# Crystals that contain iridium compared by volume per atom and density

Calculated values of volume per atom and density for 10 crystals that contain iridium are collected in the table. The calculations used PBE in VASP. Only the formula is needed for the mean atomic mass, so this column is not a calculated result.

| crystal | structure | volume per atom (Å³) | density (g/cm³) | mean atomic mass (u) |
|---|---|---|---|---|
| IrO | CsCl type | 11.10 | 15.57 | 104.11 |
| MgIr2H2 | P-3m1 | 11.53 | 11.83 | 82.15 |
| IrP | CsCl type | 13.78 | 13.45 | 111.60 |
| Ir3W | P6_3/mmc | 14.74 | 21.42 | 190.12 |
| Ir3C2 | P6/mmm | 14.77 | 13.51 | 120.14 |
| NaIr | Cmmm | 16.45 | 10.86 | 107.61 |
| NaHfIr2 | I4/mmm | 18.71 | 13.00 | 146.48 |
| RbIr3 | Im-3m | 19.82 | 13.87 | 165.53 |
| La2Ir | P6/mmm | 24.63 | 10.56 | 156.68 |
| CsIr2 | I4/mmm | 26.83 | 10.68 | 172.45 |

The volume per atom is largest for CsIr2 (26.83 Å³) and smallest for IrO (11.10 Å³). As a rule, a larger volume per atom goes with a higher mean atomic mass in this table. Against the trend, the mean atomic mass of NaHfIr2 (146.48 u) is lower than that of Ir3W (190.12 u), even though the volume per atom of NaHfIr2 is larger, 18.71 Å³ against 14.74 Å³.